For 10 crystals that contain titanium, the table gives the bulk modulus, density and mean nearest-neighbour distance. These are calculated values, obtained with MACE-MPA-0 in MACE.

<table>
<tr><th>crystal</th><th>bulk modulus (GPa)</th><th>density (g/cm³)</th><th>mean nearest-neighbour distance (Å)</th></tr>
<tr><td>Ti5Pd3Si8 (Pm)</td><td>127</td><td>5.517</td><td>2.468</td></tr>
<tr><td>TiVCN (P3m1)</td><td>275</td><td>5.619</td><td>2.076</td></tr>
<tr><td>LaYTi2O6 (Fm-3m)</td><td>214</td><td>5.747</td><td>2.127</td></tr>
<tr><td>Ti12TlCd2Sn (P-6m2)</td><td>110</td><td>6.473</td><td>2.903</td></tr>
<tr><td>TiAl8Ir3 (Cmmm)</td><td>134</td><td>6.567</td><td>2.568</td></tr>
<tr><td>TiWSi4 (F222)</td><td>215</td><td>6.963</td><td>2.526</td></tr>
<tr><td>Ti3NiPd2Ge3 (Amm2)</td><td>146</td><td>7.700</td><td>2.499</td></tr>
<tr><td>Ti2AlNiCu12 (Fmm2)</td><td>138</td><td>7.787</td><td>2.550</td></tr>
<tr><td>HfTi2CN2 (I4mm)</td><td>277</td><td>8.211</td><td>2.100</td></tr>
<tr><td>TiTaZnSi (Fmmm)</td><td>170</td><td>8.815</td><td>2.745</td></tr>
</table>

Crystals with a higher bulk modulus mostly have a smaller mean nearest-neighbour distance, though the trend is not strict. The trend does not hold for TiTaZnSi and Ti5Pd3Si8. With 170 GPa against 127 GPa, TiTaZnSi has the higher bulk modulus, and still its mean nearest-neighbour distance, at 2.745 Å, is larger than that of Ti5Pd3Si8, at 2.468 Å. The bulk modulus is highest for HfTi2CN2, with 277 GPa, and lowest for Ti12TlCd2Sn, with 110 GPa.